### Computed density, minimum optical phonon frequency and maximum zone-centre phonon frequency without LO shift across crystals of three elements

For 16 crystals of three elements, we calculated density, minimum optical phonon frequency and maximum zone-centre phonon frequency without LO shift with PET-OMat-S, using UPET. The results are given in the following table. The mean atomic mass listed in the table is not a calculated result. It follows directly from the chemical formula.

<table>
<tr><th>crystal</th><th>mean atomic mass (u)</th><th>density (g/cm³)</th><th>min. optical phonon at Γ (cm⁻¹)</th><th>max. phonon at Γ, no LO shift (cm⁻¹)</th></tr>
<tr><td>VMnB8 (P2/m)</td><td>19</td><td>4.264</td><td>219</td><td>901</td></tr>
<tr><td>CaFe2As2 (I4/mmm)</td><td>60</td><td>6.051</td><td>149</td><td>309</td></tr>
<tr><td>NbCo6Mo (P4/mmm)</td><td>68</td><td>9.551</td><td>146</td><td>246</td></tr>
<tr><td>V2FeSi (Heusler)</td><td>46</td><td>6.185</td><td>136</td><td>354</td></tr>
<tr><td>MnNi6Pt (P4/mmm)</td><td>75</td><td>10.681</td><td>117</td><td>272</td></tr>
<tr><td>Mn3Fe3Sn2 (P4mm)</td><td>71</td><td>8.384</td><td>111</td><td>255</td></tr>
<tr><td>ZrTiO4 (C2/m)</td><td>34</td><td>4.114</td><td>105</td><td>827</td></tr>
<tr><td>HfNiSi2 (Pmn2_1)</td><td>73</td><td>8.569</td><td>79</td><td>398</td></tr>
<tr><td>Co4NiRh (P3m1)</td><td>66</td><td>9.514</td><td>71</td><td>265</td></tr>
<tr><td>GdAlCu (P6_3/mmc)</td><td>83</td><td>6.750</td><td>66</td><td>275</td></tr>
<tr><td>Ga2SbAs (R3m)</td><td>84</td><td>5.184</td><td>49</td><td>239</td></tr>
<tr><td>ZnCdTe2 (P-4m2)</td><td>108</td><td>5.476</td><td>44</td><td>162</td></tr>
<tr><td>AuSn2Sb2 (C222)</td><td>136</td><td>8.416</td><td>27</td><td>114</td></tr>
<tr><td>GaPt2Bi (Pmmn)</td><td>167</td><td>13.636</td><td>24</td><td>194</td></tr>
<tr><td>Nb2Co3Ni (P6_3/mmc)</td><td>70</td><td>9.126</td><td>−44</td><td>355</td></tr>
<tr><td>WPb3S6 (Fm-3m)</td><td>100</td><td>6.328</td><td>−176</td><td>432</td></tr>
</table>

There is a general tendency for the minimum optical phonon frequency to be lower in crystals whose mean atomic mass is higher. Against this trend, NbCo6Mo has a higher mean atomic mass than ZrTiO4 (68 u versus 34 u), and still the minimum optical phonon frequency of NbCo6Mo is higher: 146 cm⁻¹ against 105 cm⁻¹. Among these crystals, VMnB8 has the highest minimum optical phonon frequency (219 cm⁻¹), while WPb3S6 has the lowest (−176 cm⁻¹). Among the entries, 3 contain manganese. Their mean minimum optical phonon frequency is 149 cm⁻¹, compared with 52 cm⁻¹ for the rest.

When reading the phonon table, treat each negative frequency as an imaginary one. A structure with an imaginary frequency is not stable in this form.